# Calculated substitution energy, distance to the site's neighbours and change in volume per atom of point defects in crystals that contain carbon

For 13 point defects in crystals that contain carbon, the substitution energy, distance to the site's neighbours and change in volume per atom were calculated with PET-OMat-S using UPET 0.3.1, and the results are collected in the following table.

| crystal | crystal structure | defect | substitution energy (eV) | mean distance to neighbours (Å) | change in volume (%) |
|---|---|---|---|---|---|
| Ti2GeC | P6_3/mmc | Sc-doped, cell of 32 atoms | 0.4 | 2.2398 | 1.40 |
| Hf4C3N | Cmmm | B-doped, cell of 32 atoms | 3.1 | 2.3442 | 1.11 |
| Hf2TiC3 | P-3m1 | Mn-doped, cell of 24 atoms | 2.8 | 2.1900 | -1.44 |
| WC | WC type | Cl-doped, cell of 36 atoms | 4.0 | 2.3195 | 1.94 |
| NbC | rock salt | Mo-doped, cell of 32 atoms | 1.3 | 2.2407 | -0.56 |
| Si3C | Imm2 | P-doped, cell of 32 atoms | 0.8 | 1.9493 | -0.15 |
| Na2MgC2O6 | R-3 | Si-doped, cell of 44 atoms | -2.0 | 1.5767 | 2.13 |
| Si5PbC6 | P3m1 | B-doped, cell of 36 atoms | 1.4 | 1.9912 | 1.33 |
| TiMoCN | P3m1 | In-doped, cell of 36 atoms | 2.7 | 2.3106 | 1.91 |
| Si5Ge2SnC4 | P3m1 | B-doped, cell of 36 atoms | -0.4 | 2.0417 | 0.96 |
| HfTi3C2N2 | Pm | V-doped, cell of 32 atoms | 1.2 | 2.1444 | -0.64 |
| YB2C2 | P4/mbm | S-doped, cell of 40 atoms | 4.3 | 1.7852 | 2.74 |
| Sc2Nb2BC | Cm | S-doped, cell of 24 atoms | -1.1 | 2.4545 | 2.28 |

Among these crystals, the largest change in volume per atom belongs to S-doped YB2C2 (2.74 %) and the smallest change in volume per atom to Mn-doped Hf2TiC3 (-1.44 %). As far as this table shows, the distance to the site's neighbours cannot be told from the change in volume per atom.

In what follows, defects are neutral, and each energy assumes that atoms are exchanged with the pure elements.